Listed are 9 crystals that contain antimony. For each, maximum zone-centre phonon frequency without LO shift, minimum optical phonon frequency and elastic constant C44 were calculated with PET-OMAD-S, using UPET.

| crystal | max. phonon at Γ, no LO shift (cm⁻¹) | min. optical phonon at Γ (cm⁻¹) | C44 (GPa) |
|---|---|---|---|
| GaCdSbSe (R3m) | 220.6 | 37 | 17.52 |
| GaIn6Sb7 (R3m) | 200.4 | 21 | 18.96 |
| In2SbAs (R3m) | 202.3 | 39 | 19.54 |
| GaIn3Sb4 (P-43m) | 190.8 | 41 | 28.26 |
| AlBSb2 (R3m) | 541.4 | 69 | 33.26 |
| In6SbAs2P3 (P-4m2) | 309.2 | 35 | 33.85 |
| Ga5SbAs4 (I-4m2) | 260.0 | 52 | 46.03 |
| ZrIrSb (half-Heusler) | 196.9 | 162 | 66.71 |
| B3SbAs2 (I-4m2) | 684.2 | 122 | 103.99 |

Crystals with a higher minimum optical phonon frequency tend to have a higher elastic constant C44. In2SbAs and In6SbAs2P3 do not follow this tendency. The minimum optical phonon frequency of In2SbAs is higher (39 cm⁻¹ vs. 35 cm⁻¹), yet its elastic constant C44 is lower than that of In6SbAs2P3 (19.54 GPa vs. 33.85 GPa). The largest value of elastic constant C44 belongs to B3SbAs2 (103.99 GPa), the smallest to GaCdSbSe (17.52 GPa). Mean elastic constant C44: 25.15 GPa for the 4 crystals that contain indium, 53.50 GPa for the rest.